# Computed effective hole mass and band gap of crystals of two elements

Each row of the table is one of 14 crystals of two elements, and the columns give the effective hole mass and band gap. All values come from calculations with r2SCAN+D3(BJ), run in GPAW 26.7.0. All crystal structures in this set come from an earlier relaxation with PBEsol.

| crystal | structure | hole mass (mₑ) | band gap (eV) |
|---|---|---|---|
| GeC | R-3m | 0.3 | 0.62 |
| CdSe | wurtzite | 0.3 | 1.13 |
| CdTe | wurtzite | 0.3 | 1.30 |
| BaSe2 | I4/mmm | 0.8 | 1.31 |
| BaS2 | I4/mmm | 1.0 | 1.55 |
| CdS | wurtzite | 0.4 | 1.65 |
| CuI | zinc blende | 0.5 | 1.80 |
| BaO2 | I4/mmm | 3.0 | 2.62 |
| Li2Te | antifluorite | 0.5 | 2.90 |
| Li2S | antifluorite | 0.7 | 3.86 |
| AlN | wurtzite | 0.7 | 4.91 |
| KBr | rock salt | 1.4 | 5.14 |
| KCl | rock salt | 1.7 | 5.95 |
| SrCl2 | fluorite | 1.1 | 5.99 |

In most cases, a crystal whose effective hole mass is larger also has a band gap that is larger, although there are exceptions. Compare BaS2 with Li2Te. Although BaS2 has the larger effective hole mass (1.0 mₑ, against 0.5 mₑ for Li2Te), its band gap of 1.55 eV is smaller than the 2.90 eV of Li2Te. The effective hole mass decreases step by step along BaO2 3.0 mₑ, BaS2 1.0 mₑ, BaSe2 0.8 mₑ, where one element is exchanged for the one below it in the same group.